**Maximum zone-centre phonon frequency without LO shift, density and lattice parameter a of crystals of space group P3m1**

The table below gives the maximum zone-centre phonon frequency without LO shift, density and lattice parameter a of 10 crystals of space group P3m1, calculated with PBE+D3(BJ) in CP2K. The mean atomic mass listed here requires no calculation beyond averaging the atomic masses in the formula.

```
crystal   max. phonon at Γ, no LO shift (cm⁻¹)  density (g/cm³)  a (Å)  mean atomic mass (u)
ZnHgSbI                                 203.45              6.3  4.513                   129
In2CS                                   522.34              5.4  3.820                    68
AlGa2As3                                369.90              4.7  4.027                    65
ZnHgPI                                  327.87              6.4  4.104                   106
GaAlN2                                  704.39              4.7  3.155                    31
Ge3Sn                                   264.56              5.3  4.196                    84
GaAlP2                                  445.61              3.2  3.847                    40
GaAlAs2                                 360.32              4.5  4.007                    62
In2TlP3                                 323.57              5.5  4.215                    88
LaAlTe3                                 357.26              5.2  4.385                   110
```

On balance, a higher maximum zone-centre phonon frequency without LO shift goes with a smaller lattice parameter a in this set. An exception is LaAlTe3 compared with Ge3Sn: although the maximum zone-centre phonon frequency without LO shift of LaAlTe3 is higher (357.26 cm⁻¹ against 264.56 cm⁻¹), its lattice parameter a is larger (4.385 Å against 4.196 Å).